I have now computed maximum atomic spin moments for 8 crystals that contain oxygen with WC, running ABINIT 10.8.3, and the results are collected in the following table. I did not relax the structures in this step. They come from an earlier relaxation with PBEsol. I list the mean atomic mass for reference. It comes from the chemical formula, not from the calculations.

| crystal | mean atomic mass (u) | max. spin moment of an atom (μB) |
|---|---|---|
| Rb2NiO2 (I4/mmm) | 52.3 | 1.2 |
| NbVO4 (P-4m2) | 34.6 | 1.6 |
| Na2NiO2 (I4/mmm) | 27.3 | 1.3 |
| TiNbO4 (I-4m2) | 34.1 | 0.4 |
| FeRuBi2O6 (R3) | 67.1 | 3.7 |
| Cs2NiO2 (I4/mmm) | 71.3 | 1.2 |
| K2NiO2 (I4/mmm) | 33.8 | 1.3 |
| BaMoP2O8 (C2/m) | 35.3 | 1.3 |

I see no clear relation between mean atomic mass and maximum atomic spin moment in this table. Of the crystals in the table, FeRuBi2O6 has the largest maximum atomic spin moment (3.7 μB) and TiNbO4 the smallest maximum atomic spin moment (0.4 μB).